The table lists mean nearest-neighbour distance, minimum optical phonon frequency and maximum zone-centre phonon frequency without LO shift for 10 crystals of space group P2 that contain oxygen. All values were calculated with SevenNet-l3i5 in SevenNet.

| crystal | mean nearest-neighbour distance (Å) | min. optical phonon at Γ (cm⁻¹) | max. phonon at Γ, no LO shift (cm⁻¹) |
|---|---|---|---|
| SiSnCO6 | 1.528 | −156.4 | 1171.3 |
| HfSiGeO6 | 1.703 | −80.8 | 1054.8 |
| ZrSiGeO6 | 1.707 | −82.9 | 1054.3 |
| SnSiO4 | 1.722 | 39.4 | 1024.3 |
| HfSiSnO6 | 1.770 | −75.3 | 1023.1 |
| SiGe2SnO8 | 1.861 | 153.3 | 772.7 |
| CrCo2WO8 | 1.882 | 118.6 | 839.6 |
| CdCuW2O8 | 1.923 | 65.4 | 819.5 |
| LuTa2AlO8 | 1.949 | 94.3 | 801.8 |
| Y2TaNbO8 | 1.995 | 112.6 | 780.0 |

Sort the rows by mean nearest-neighbour distance, and the maximum zone-centre phonon frequency without LO shift mostly falls. Compare CdCuW2O8 with SiGe2SnO8. The mean nearest-neighbour distance is 1.923 Å for CdCuW2O8 and 1.861 Å for SiGe2SnO8. The maximum zone-centre phonon frequency without LO shift is 819.5 cm⁻¹ and 772.7 cm⁻¹. So CdCuW2O8 has the larger mean nearest-neighbour distance and yet the higher maximum zone-centre phonon frequency without LO shift. The largest mean nearest-neighbour distance belongs to Y2TaNbO8 (1.995 Å), and the smallest mean nearest-neighbour distance to SiSnCO6 (1.528 Å).

Negative values in the table mark imaginary frequencies. An imaginary mode means the structure is not stable in this form. Not every crystal here is known to be makeable. Calculations of this kind cannot tell, and some exist only on paper.